The work function and net spin moment per atom of sheets that contain vanadium

Using GPAW at the LDA level, we obtain the work function and net spin moment per atom for 11 sheets that contain vanadium. The table below summarizes them. A relaxation with PBE+D3(BJ) precedes these calculations and fixes the crystal structures.

```json
[
  {"crystal": "VSnS4", "form": "single layer", "work function (eV)": 6.12, "net moment per atom (μB)": 0.106},
  {"crystal": "TaVSnS6", "form": "single layer", "work function (eV)": 5.82, "net moment per atom (μB)": 0.113},
  {"crystal": "VAlSe4", "form": "2 layers", "work function (eV)": 5.76, "net moment per atom (μB)": 0.000},
  {"crystal": "VCl3", "form": "single layer", "work function (eV)": 5.75, "net moment per atom (μB)": 0.500},
  {"crystal": "VS2", "form": "parallel, S over S", "work function (eV)": 5.74, "net moment per atom (μB)": 0.000},
  {"crystal": "Hf2VSe6", "form": "single layer", "work function (eV)": 5.62, "net moment per atom (μB)": 0.129},
  {"crystal": "VSe2", "form": "single layer", "work function (eV)": 5.29, "net moment per atom (μB)": 0.001},
  {"crystal": "HfVTe4", "form": "single layer", "work function (eV)": 5.04, "net moment per atom (μB)": 0.224},
  {"crystal": "VRhGe2Te6", "form": "2 layers", "work function (eV)": 4.96, "net moment per atom (μB)": 0.203},
  {"crystal": "TiVTe4", "form": "2 layers", "work function (eV)": 4.94, "net moment per atom (μB)": 0.155},
  {"crystal": "VTe2", "form": "single layer", "work function (eV)": 4.73, "net moment per atom (μB)": 0.086}
]
```

Knowing the net spin moment per atom of a crystal in this table tells little about its work function.